We calculate the gap between filled and empty levels and maximum shift of a host atom of 6 tellurium vacancies in crystals that contain tellurium with PBEsol, using Quantum ESPRESSO 7.5, and collect the results in the table below.

```
crystal      crystal structure                                                defect  gap between filled and empty levels (eV)  max. shift of a host atom (Å)
Pb3TeSe2                  P2/m                          Te vacancy, cell of 23 atoms                                       0.0                           0.19
Li2Cu2TeSe                P4mm                          Te vacancy, cell of 23 atoms                                       0.7                           0.25
Cd3HgTe2Se2               P3m1  Te vacancy (next to 1 Cd and 3 Hg), cell of 31 atoms                                       0.1                           0.74
Te                      P3_221                          Te vacancy, cell of 26 atoms                                       0.0                           0.69
MgCdHgTe3                 Imm2  Te vacancy (next to 2 Cd and 2 Mg), cell of 29 atoms                                       0.9                           0.90
Zn5Te4Se                    Cm            Te vacancy (site 2 of 4), cell of 29 atoms                                       1.2                           0.91
```

You can see a tendency for the gap between filled and empty levels to be larger where the maximum shift of a host atom is larger. The tendency breaks for the Te vacancy in Cd3HgTe2Se2 and the Te vacancy in Li2Cu2TeSe. With 0.74 Å against 0.25 Å, the maximum shift of a host atom of the Te vacancy in Cd3HgTe2Se2 is larger, yet its gap between filled and empty levels (0.1 eV) is smaller than that of the Te vacancy in Li2Cu2TeSe (0.7 eV). The Te vacancy in Zn5Te4Se has the largest maximum shift of a host atom in the table, 0.91 Å, and the Te vacancy in Pb3TeSe2 has the smallest, 0.19 Å.